## Crystals of space group P4mm, with computed shear modulus and elastic constant C33

The table below lists the shear modulus and elastic constant C33 of 9 crystals of space group P4mm, as calculated with PET-OMat-S in UPET 0.3.1.

```
crystal        shear modulus (GPa)  C33 (GPa)
TaAlNiRu                      59.2      233.5
AlGaCo2Cu2Ru2                 61.9      230.2
Ba2HfTiO6                     89.8      199.6
AlCoCu2                       45.2      191.9
Al3CoCuPt                     37.7      180.8
Fe2Cu2SbAs                    38.3      167.0
CrInCuRu                      35.5      166.8
Co3Au5                        27.3      153.4
BaTaAl4Au4                     9.4      100.5
```

The shear modulus and the elastic constant C33 are seen to rise together in most cases, so that crystals with a higher shear modulus tend to show a higher elastic constant C33. The trend does not hold for Ba2HfTiO6 and TaAlNiRu: although Ba2HfTiO6 has the higher shear modulus of the two (89.8 GPa against 59.2 GPa), its elastic constant C33 of 199.6 GPa is lower than the 233.5 GPa of TaAlNiRu. The highest shear modulus in the table is found for Ba2HfTiO6, at 89.8 GPa, and the lowest shear modulus for BaTaAl4Au4, at 9.4 GPa.